Crystals of space group Cm: calculated band gap and density

Below are 8 crystals of space group Cm with their band gap and density, as calculated using the unnamed plane-wave code with rVV10. Some of these crystals exist only on paper, and calculations like these do not tell which ones can be made.

```
crystal         band gap (eV)  density (g/cm³)
TaMoSe4                   0.0             7.47
Si2Pb2Te3Se3              0.0             6.18
Hf2Te3Se                  0.0             7.51
GeSn2Pb5Te2Se6            0.7             6.99
W4TeSe7                   0.9             8.88
Pt2MoSnS8                 0.0             5.74
Ge7SnO8                   1.3             4.58
Sn3Pb3Te3SeS2             0.3             6.70
```

There is no evident trend linking band gap to density in the data below.